Shear modulus, elastic constant C13 and lattice parameter a for a set of crystals of space group P3m1 that contain arsenic

The table below lists the shear modulus, elastic constant C13 and lattice parameter a of 16 crystals of space group P3m1 that contain arsenic, all calculated with PBEsol in the unnamed plane-wave code.

| crystal | shear modulus (GPa) | C13 (GPa) | a (Å) |
|---|---|---|---|
| Al2InBiAs2 | 19 | 35.1 | 4.21 |
| InSbAsN | 20 | 39.3 | 4.10 |
| In4SbAs2P | 24 | 30.1 | 4.33 |
| GaIn3As4 | 28 | 31.1 | 4.22 |
| Ga4In2Sb3As3 | 30 | 28.4 | 4.27 |
| Al2GaBiAs2 | 30 | 30.4 | 4.16 |
| Ga4B2Sb3As3 | 32 | 39.6 | 3.97 |
| Al6Sb3As2P | 34 | 34.0 | 4.16 |
| Ga6Sb3As2P | 36 | 29.4 | 4.14 |
| AlGa5SbAs5 | 36 | 30.0 | 4.05 |
| Ga3As2N | 39 | 47.1 | 3.74 |
| Al6GaBAs8 | 39 | 37.6 | 3.92 |
| Al5GaAs3N3 | 45 | 72.2 | 3.54 |
| Al2Ga4As3P3 | 45 | 34.8 | 3.91 |
| AlB2AsP2 | 51 | 95.6 | 3.34 |
| Ga6AsPN4 | 66 | 71.9 | 3.41 |

The elastic constant C13 ranges from 28.4 GPa for Ga4In2Sb3As3 to 95.6 GPa for AlB2AsP2. As a rule, though not always, a crystal with a higher elastic constant C13 has a smaller lattice parameter a. The trend does not hold for Al2InBiAs2 and AlGa5SbAs5. With 35.1 GPa, Al2InBiAs2 has the higher elastic constant C13 (against 30.0 GPa for AlGa5SbAs5), but its lattice parameter a is larger: 4.21 Å against 4.05 Å. Averaged over the 4 crystals that contain nitrogen, the elastic constant C13 is 57.6 GPa. For the remaining crystals the mean is 38.0 GPa.